# On the phonon-limited hole mobility at 300 K, band gap and basal-plane phonon-limited electron mobility at 300 K of crystals of space group R-3m

In the table that follows, 6 crystals of space group R-3m are listed together with their phonon-limited hole mobility at 300 K, band gap and basal-plane phonon-limited electron mobility at 300 K. These values were not measured but calculated, with r2SCAN+D3(BJ) in VASP 6.6.1. Mobilities combine HSE06 bands (VASP) with GGA electron–phonon couplings (Quantum ESPRESSO). The mean atomic mass was not a result of the calculations. It followed directly from the formula.

```
crystal  hole mobility at 300 K (cm²/(V s))  band gap (eV)  basal-plane phonon-limited electron mobility at 300 K (cm²/(V s))  mean atomic mass (u)
BTe                                  567.22          1.583                                                                618                  69.2
AlTe                                 198.35          1.270                                                                 79                  77.3
BS                                   164.41          2.219                                                                195                  21.4
ZnTe                                 129.71          1.222                                                                506                  96.5
MgTe                                  70.85          2.509                                                                122                  76.0
GaS                                   66.13          1.976                                                                 67                  50.9
```

As a tendency, the band gap decreased across the table as the mean atomic mass increased. An exception was found in MgTe and GaS. Although the mean atomic mass was higher for MgTe (76.0 u) than for GaS (50.9 u), the band gap of MgTe was larger: 2.509 eV against 1.976 eV.